This table covers 16 crystals that contain phosphorus. Their shear modulus, elastic constant C11 and minimum optical phonon frequency come from PET-MAD-S 1.6 calculations run in UPET 0.3.1.

| crystal | structure | shear modulus (GPa) | C11 (GPa) | min. optical phonon at Γ (cm⁻¹) |
|---|---|---|---|---|
| Y4PTe3 | Pm-3m | 27 | 159.7 | -44.8 |
| K2Mg2SbP | P3m1 | 12 | 60.0 | 34.9 |
| In4Sb3P | P-4m2 | 23 | 83.2 | 40.8 |
| K2Na2PBr | P4mm | 9 | 39.9 | 53.6 |
| MgSn2P2 | R-3m | 29 | 102.2 | 68.3 |
| Ca2Y2P2C | P-6m2 | 23 | 104.1 | 68.7 |
| Al2InAs2P | I-4m2 | 37 | 123.5 | 71.2 |
| BaRh2AsP | I4mm | 40 | 155.6 | 73.9 |
| YZnAgP2 | P3m1 | 17 | 141.6 | 75.1 |
| InCuSn2P4 | I-4 | 33 | 94.6 | 80.9 |
| Al3Ga2InP6 | P31m | 45 | 143.8 | 88.2 |
| Al3As2P | I-4m2 | 42 | 135.9 | 97.3 |
| AlBSbP | P3m1 | 56 | 171.2 | 99.3 |
| ScAlP2 | P-4m2 | 17 | 120.9 | 113.8 |
| B4Sb2AsP | P-42m | 106 | 229.8 | 126.9 |
| MoP | WC type | 137 | 336.0 | 342.4 |

At 342.4 cm⁻¹, the minimum optical phonon frequency of MoP is the highest in the set, and at -44.8 cm⁻¹, that of Y4PTe3 is the lowest. Where the shear modulus is higher, the minimum optical phonon frequency is usually higher too. The tendency fails for Al2InAs2P and ScAlP2. Although Al2InAs2P has the higher shear modulus, 37 GPa against 17 GPa, its minimum optical phonon frequency of 71.2 cm⁻¹ is lower than the 113.8 cm⁻¹ of ScAlP2. The comparison of MgSn2P2 with YZnAgP2 gives one more exception. Although MgSn2P2 has the higher shear modulus (29 GPa against 17 GPa), its minimum optical phonon frequency is lower than that of YZnAgP2 (68.3 cm⁻¹ against 75.1 cm⁻¹). In the phonon frequency table, a negative entry stands for an imaginary frequency, which means the structure is not stable as given.